Table of formation energy, mean nearest-neighbour distance, effective hole mass and minimum direct gap for crystals of space group C2

The table lists the formation energy, mean nearest-neighbour distance, effective hole mass and minimum direct gap of 9 crystals of space group C2, calculated with PBEsol in VASP.

| crystal | formation energy (eV/atom) | mean nearest-neighbour distance (Å) | hole mass (mₑ) | minimum direct gap (eV) |
|---|---|---|---|---|
| Cs2BiSbO4 | -1.49 | 2.268 | 3.5 | 2.2 |
| La3Y3Ta2O14 | -3.49 | 2.112 | 2.1 | 3.8 |
| CdSi2SnO7 | -2.26 | 1.723 | 1.8 | 3.0 |
| LuSc5Ta2O14 | -3.39 | 2.020 | 1.8 | 3.4 |
| Nb2Pb3O8 | -2.02 | 1.984 | 1.2 | 3.3 |
| Sn2Se3S | -0.28 | 2.495 | 0.4 | 1.1 |
| Al3InCd2Se8 | -0.71 | 2.454 | 0.4 | 1.6 |
| InAlN2 | -0.57 | 1.952 | 0.3 | 1.0 |
| B5As2P3 | -0.27 | 1.977 | 0.3 | 2.0 |

At the ends of the range of the minimum direct gap stand La3Y3Ta2O14 (3.8 eV) and InAlN2 (1.0 eV). Crystals with a larger minimum direct gap tend to have a lower formation energy, though not without exceptions. One departure from this is found for B5As2P3 compared with InAlN2. The minimum direct gap is larger for B5As2P3 (2.0 eV against 1.0 eV), but the formation energy is higher (-0.27 eV/atom against -0.57 eV/atom). Among the 5 crystals that contain oxygen, the minimum direct gap averages 3.1 eV, against 1.4 eV among the others.